For 15 crystals of space group I4/mmm, the minimum optical phonon frequency, elastic constant C33, bulk modulus and Young's modulus were calculated with PET-OMat-S, using UPET. The results are collected in the following table.

| crystal | min. optical phonon at Γ (cm⁻¹) | C33 (GPa) | bulk modulus (GPa) | Young's modulus (GPa) |
|---|---|---|---|---|
| FeCo2Ni2 | 104.5 | 245.5 | 177.08 | 176 |
| Ru8W | 114.7 | 405.6 | 287.80 | 384 |
| Co2Ni | 176.8 | 245.1 | 173.92 | 242 |
| Ba2HfSe2S2 | 54.3 | 90.5 | 52.20 | 69 |
| GdV2Ge2 | 122.6 | 219.0 | 112.33 | 127 |
| Fe4Ni3Pt | 109.8 | 299.8 | 170.85 | 234 |
| HgPb2Te2Se | −55.5 | 93.7 | 32.41 | 43 |
| AlCu8 | 139.9 | 170.2 | 137.23 | 133 |
| AlPb2 | 38.4 | 32.3 | 32.48 | 15 |
| Hf3C2N | 131.7 | 522.7 | 245.14 | 433 |
| Al2CoNi | 168.8 | 188.1 | 162.22 | 178 |
| CoIr2Si6 | 84.8 | 215.3 | 162.94 | 103 |
| Al2CoNi5 | 131.6 | 246.6 | 179.51 | 203 |
| Ba2Ca3As2O2 | 47.2 | 59.0 | 42.83 | 66 |
| Al2Fe | 254.1 | 195.2 | 140.46 | 236 |

Where the elastic constant C33 was higher, the bulk modulus was mostly higher too. One exception was GdV2Ge2: its elastic constant C33 was higher than that of Al2CoNi (219.0 GPa against 188.1 GPa), yet its bulk modulus, 112.33 GPa, was lower than the 162.22 GPa of Al2CoNi.

A further exception was Fe4Ni3Pt. Its elastic constant C33 (299.8 GPa) was higher than that of FeCo2Ni2 (245.5 GPa), yet its bulk modulus (170.85 GPa) was lower than the 177.08 GPa found for FeCo2Ni2. The values of the elastic constant C33 spanned the range between AlPb2, with 32.3 GPa, and Hf3C2N, with 522.7 GPa.

Where the table gave a negative phonon frequency, the mode was imaginary in fact. Its presence meant that this form of the structure was not stable. Such calculations left open whether all these crystals could be made. Some of them had never existed except on paper.